Results for crystals of space group I4/mmm, Debye temperature, shear modulus, longitudinal speed of sound and bulk modulus

Below, the Debye temperature, shear modulus, longitudinal speed of sound and bulk modulus of 10 crystals of space group I4/mmm are shown. These values were obtained from PET-OMat-S calculations in UPET.

```
crystal     elastic Debye temperature (K)  shear modulus (GPa)  longitudinal speed of sound (km/s)  bulk modulus (GPa)
NbW4                               340.41                112.7                                 5.0              267.04
Co5Ni4                             490.95                 97.0                                 5.9              181.28
Co2NiPt5                           317.53                 90.2                                 4.4              203.67
Fe2Ni5Pd                           456.27                 88.7                                 5.6              164.11
ThAl8Ni4                           492.67                 79.2                                 6.2              120.83
FeCo8Se4S4                         370.51                 47.3                                 5.4              121.14
GdHf2Ge2                           224.15                 35.4                                 3.7               88.85
CoNi2Ge6                           279.52                 31.4                                 4.7              119.29
Li2In5Ag                           177.36                 14.5                                 3.0               39.49
Ba2ZrTe4                           152.29                 12.7                                 3.2               35.64
```

At the top of the range in longitudinal speed of sound stands ThAl8Ni4, with 6.2 km/s. At the bottom stands Li2In5Ag, with 3.0 km/s. Crystals with a higher longitudinal speed of sound mostly have a higher Debye temperature as well. This is a tendency, not a strict rule.

CoNi2Ge6 is an exception. Its longitudinal speed of sound is higher than that of Co2NiPt5 (4.7 km/s against 4.4 km/s). Yet its Debye temperature, 279.52 K, is lower than that of Co2NiPt5, 317.53 K. If only the 5 crystals that contain nickel are taken, the mean longitudinal speed of sound is 5.4 km/s. For the others, the mean is 4.1 km/s.